## Data on minimum direct gap, electron affinity and ionisation energy for films with (110) faces

Using VASP at the LDA level, we calculated the minimum direct gap, electron affinity and ionisation energy of 13 films with (110) faces. The table summarizes the results. The crystal structures were relaxed beforehand with PBEsol.

```
crystal           crystal structure                     film  minimum direct gap (eV)  electron affinity (eV)  ionisation energy (eV)
CaH2(110)                  fluorite                   11.4 Å                      0.4                     2.7                    3.03
SrO(110)                  rock salt                    7.2 Å                      2.0                     1.6                    3.54
In3SbAs2(110)                     –  13 Å, Sb at the surface                      0.2                     4.4                    4.67
SnC(110)                zinc blende          7.1 Å, H-capped                      2.2                     2.6                    4.74
MgO(110)                  rock salt                   14.9 Å                      2.1                     2.8                    4.97
Mg3ZnO4(110)                 P4/mmm                   10.6 Å                      2.9                     2.7                    5.12
In3As2P(110)                      –   13 Å, P at the surface                      0.5                     4.7                    5.15
Cs3I2Br(110)                 P4/mmm                    9.4 Å                      3.4                     1.8                    5.21
HfGeTe4(110)                 Cmc2_1                    3.8 Å                      1.2                     4.1                    5.23
CsF(110)                  rock salt                    8.4 Å                      4.5                     1.0                    5.51
Mg5Zn5Te6S4(110)                  –   11 Å, S at the surface                      1.4                     4.2                    5.64
MgZnTe2(110)                      –  11 Å, Te at the surface                      2.0                     3.7                    5.66
AlGaO3(110)                    C2/m                   11.6 Å                      2.0                     4.3                    6.24
```

Crystals with a larger minimum direct gap tend to have a smaller electron affinity. The trend does not hold for AlGaO3(110) and CaH2(110). Although the minimum direct gap of AlGaO3(110) is larger (2.0 eV versus 0.4 eV), its electron affinity, 4.3 eV, is larger than that of CaH2(110), 2.7 eV.